**Computed band gap on the k-point mesh and maximum atomic spin moment of crystals of space group P-1**

For 12 crystals of space group P-1, the band gap on the k-point mesh and maximum atomic spin moment given here come from PBE+U calculations run in VASP. Gaps under 0.1 eV are given as zero.

| crystal | gap on the k-point mesh (eV) | max. spin moment of an atom (μB) |
|---|---|---|
| VCd3RhO6 | 0.00 | 1.9 |
| GdReClO4 | 0.17 | 6.9 |
| MnFe2Cu3O6 | 0.34 | 4.5 |
| Y4Mn3ZnO12 | 0.67 | 3.9 |
| Rb4VO4 | 0.69 | 1.0 |
| La4MnFe3O12 | 0.78 | 4.2 |
| VFeCo2O6 | 1.02 | 4.3 |
| Na3Mn2FeO6 | 1.18 | 4.3 |
| Cs2K2Mn3O5 | 1.43 | 4.5 |
| Sr2VSbO6 | 2.02 | 1.9 |
| Na4CoP2O8 | 3.16 | 2.7 |
| BaMnP2O7 | 4.08 | 4.6 |

The maximum atomic spin moment and the band gap on the k-point mesh show no clear relation in this table. For the 4 crystals that contain vanadium, the mean maximum atomic spin moment comes to 2.3 μB, while the other crystals give 4.5 μB. GdReClO4 has the largest maximum atomic spin moment in the table (6.9 μB), and Rb4VO4 has the smallest maximum atomic spin moment (1.0 μB).